### Maximum gap near the Fermi level and defect formation energy calculated for point defects in crystals that contain arsenic

In this example, 16 point defects in crystals that contain arsenic are compared. Their maximum gap near the Fermi level and defect formation energy were calculated with PBEsol, using GPAW.

```
crystal     crystal structure                                                                 defect  max. gap near the Fermi level (eV)  defect formation energy (eV)
In3As2P                 I-4m2  As vacancy, −1.5% biaxial strain in the (001) plane, cell of 29 atoms                               0.249                         2.224
NaAs3H2O9                 P-1                              O vacancy (site 4 of 9), cell of 29 atoms                               2.038                         2.507
GaBSbAs                   R3m                                           As vacancy, cell of 27 atoms                               0.426                         2.415
AlAs                   Cmc2_1  As vacancy, −1% biaxial strain in the (10-10) plane, cell of 31 atoms                               0.538                         2.927
Mg3As2               P4_2/nmc                             Mg vacancy (site 3 of 3), cell of 39 atoms                               1.160                         3.302
Al5Ga2As7                  C2                             As vacancy (site 2 of 4), cell of 27 atoms                               0.544                         3.654
Al6SbAs3P2                 Cm                                     Sb-on-P antisite, cell of 36 atoms                               1.052                         1.168
Ga3AlAs4                 Pmm2                            As vacancy (next to 4 Ga), cell of 31 atoms                               0.536                         3.380
AlGa5As6                   Cm                      Al-on-Ga antisite (site 3 of 5), cell of 24 atoms                               0.683                        -0.237
Al2In2AsP3                 Pm                                     P-on-As antisite, cell of 32 atoms                               1.038                        -0.252
Al4Sb3As                P-43m                                       O interstitial, cell of 33 atoms                               0.819                        -1.840
Al2GaAs3                   Cc                                    Al-on-Ga antisite, cell of 36 atoms                               1.355                        -0.259
AlInBAs3                 Imm2                                    Al-on-In antisite, cell of 30 atoms                               0.323                        -0.710
Ga5SbAs4                   Cm                      As-on-Ga antisite (site 5 of 5), cell of 30 atoms                               0.446                         1.599
B2AsP                   P-4m2                                     As-on-B antisite, cell of 32 atoms                               0.218                         3.899
CdAs2                  I4_122                                           Cd vacancy, cell of 23 atoms                               0.357                         2.027
```

The largest maximum gap near the Fermi level in the table is found for the O vacancy in NaAs3H2O9 (2.038 eV), and the smallest maximum gap near the Fermi level for the As-on-B antisite in B2AsP (0.218 eV). The maximum gap near the Fermi level does not follow the defect formation energy in any clear way for the crystals listed here.

The defects are neutral, and their energies are given for atoms exchanged with the pure elements.